# Calculated volume per atom and band gap for crystals that contain strontium

This table covers 10 crystals that contain strontium. Their volume per atom and band gap come from PBEsol calculations run in VASP.

```
crystal          structure  volume per atom (Å³)  band gap (eV)
Sr2CrGeO6            Fm-3m                11.026            0.0
SrLaCuBO5             P4bm                12.244            0.0
BaSrZrTiO6             I-4                13.235            2.5
Sr3Mo2O7            I4/mmm                13.238            0.0
Ba3Sr2Ta2Nb2O15       P3m1                13.835            3.0
SrCaO2               P-3m1                15.232            3.2
Sr2CuS3               Immm                22.849            0.0
SrTaP2I               Ima2                26.171            0.0
SrCdI2F2              R-3m                26.521            2.1
SrIn4               I4/mmm                28.492            0.0
```

Across the table, the band gap says little about the volume per atom. Of the crystals listed, 6 contain oxygen. Their mean volume per atom is 13.135 Å³, while that of the others is 26.008 Å³. SrIn4 has the largest volume per atom, 28.492 Å³, while Sr2CrGeO6 has the smallest, 11.026 Å³.